# Calculated mean nearest-neighbour distance, ionisation energy and minimum direct gap of films that contain oxygen

Using SIESTA 5.4.2 with vdW-DF-cx, I obtained the mean nearest-neighbour distance, ionisation energy and minimum direct gap of 9 films that contain oxygen, listed in the table below.

\begin{tabular}{lrrrrr}
\hline
crystal & crystal structure & film & mean nearest-neighbour distance (Å) & ionisation energy (eV) & minimum direct gap (eV) \\
\hline
SnO2(001) & rutile & 6.4 Å & 2.03 & 6.88 & 0.53 \\
Al2CuAgO4(11-20) & P-6m2 & 4.4 Å & 1.85 & 4.78 & 1.02 \\
SiGeO4(010) & Cmmm & 12.4 Å & 1.81 & 7.82 & 1.86 \\
ZrO2(010) & P2\_1/c & 10.5 Å & 2.04 & 3.48 & 2.26 \\
Ba2SnO4(001) & I4/mmm & 6.6 Å & 2.30 & 3.36 & 2.57 \\
GeO2(100) & P4\_32\_12 & 5.0 Å & 1.79 & 8.43 & 3.22 \\
HfO2(100) & P4\_2/nmc & 8.9 Å & 2.05 & 5.06 & 3.38 \\
Li2O(111) & antifluorite & 13.4 Å & 2.03 & 3.80 & 3.38 \\
MgO(001) & rock salt & 12.6 Å & 2.13 & 5.04 & 3.87 \\
\hline
\end{tabular}

- In general, the ionisation energy is lower where the mean nearest-neighbour distance is larger, though not in every case.
- This does not hold for HfO2(100) and Li2O(111). Although the mean nearest-neighbour distance of HfO2(100) is larger (2.05 Å compared with 2.03 Å), its ionisation energy of 5.06 eV is higher than the 3.80 eV of Li2O(111).
- Although their mean nearest-neighbour distances are almost equal, at 2.03 Å for SnO2(001) and 2.04 Å for ZrO2(010), the ionisation energy differs clearly: 6.88 eV against 3.48 eV.
- I obtain the highest ionisation energy for GeO2(100), with 8.43 eV, and the lowest for Ba2SnO4(001), with 3.36 eV.